The effective hole masses given here for 10 crystals of three elements were obtained by calculation, with LDA as the method and CP2K as the code. Structural relaxation was carried out earlier with PBEsol, and the relaxed structures served as input for these calculations. While the other values are calculated, the mean atomic mass is simply obtained from the chemical formula.

<table>
<tr><th>crystal</th><th>hole mass (mₑ)</th><th>mean atomic mass (u)</th></tr>
<tr><td>Al4InSb5 (R3m)</td><td>0.2</td><td>83</td></tr>
<tr><td>Al5InSb6 (Pm)</td><td>0.2</td><td>82</td></tr>
<tr><td>Al4Sb3As (Cm)</td><td>0.2</td><td>69</td></tr>
<tr><td>AlIn2P3 (Cm)</td><td>0.2</td><td>58</td></tr>
<tr><td>MnCd2Te3 (Cm)</td><td>0.3</td><td>110</td></tr>
<tr><td>GaInSe2 (Pmn2_1)</td><td>0.3</td><td>86</td></tr>
<tr><td>Sc5InN6 (C2/m)</td><td>0.5</td><td>35</td></tr>
<tr><td>AlGaO3 (R3c)</td><td>1.4</td><td>29</td></tr>
<tr><td>ScGaO3 (C2/m)</td><td>2.0</td><td>33</td></tr>
<tr><td>Si2N2O (Cmc2_1)</td><td>2.2</td><td>20</td></tr>
</table>

- A mean effective hole mass of 1.9 mₑ is found for the 3 crystals that contain oxygen, and one of 0.3 mₑ for the remaining crystals.
- For most pairs of crystals in the table, the one whose effective hole mass is larger has the lower mean atomic mass.
- A counterexample appears with MnCd2Te3 and Al5InSb6: with 0.3 mₑ against 0.2 mₑ, MnCd2Te3 has the larger effective hole mass, and still its mean atomic mass is higher, at 110 u compared with 82 u.
- The tendency is broken by GaInSe2 and Al4Sb3As as well, since GaInSe2 has the larger effective hole mass (0.3 mₑ against 0.2 mₑ) while its mean atomic mass, 86 u, is higher than the 69 u of Al4Sb3As.